**Calculated density and mean nearest-neighbour distance of crystals of space group Amm2 that contain iodine**

The following table holds calculated density and mean nearest-neighbour distance for 6 crystals of space group Amm2 that contain iodine. The calculations used PBE and were run in VASP. Unlike the other columns, the mean atomic mass is taken from the formula, not from the calculations.

\begin{tabular}{lrrr}
\hline
crystal & mean atomic mass (u) & density (g/cm³) & mean nearest-neighbour distance (Å) \\
\hline
Ag5PS4I2 & 79.36 & 5.26 & 2.40 \\
Cr2PI & 65.47 & 5.46 & 2.56 \\
InTlPb2I6 & 149.50 & 5.73 & 3.30 \\
Cs2AgAuI3Cl3 & 105.77 & 4.49 & 2.78 \\
Cs2LiSbI6 & 115.59 & 4.09 & 3.15 \\
SnH5CI3N2 & 45.37 & 3.38 & 1.72 \\
\hline
\end{tabular}

With 3.30 Å, InTlPb2I6 has the largest mean nearest-neighbour distance of all, while the mean nearest-neighbour distance of SnH5CI3N2, 1.72 Å, is the smallest in the table. As a tendency, the mean nearest-neighbour distance is larger in those crystals whose mean atomic mass is higher. Compare Ag5PS4I2 and Cr2PI: the first has the higher mean atomic mass, 79.36 u against 65.47 u, but its mean nearest-neighbour distance is smaller, 2.40 Å against 2.56 Å.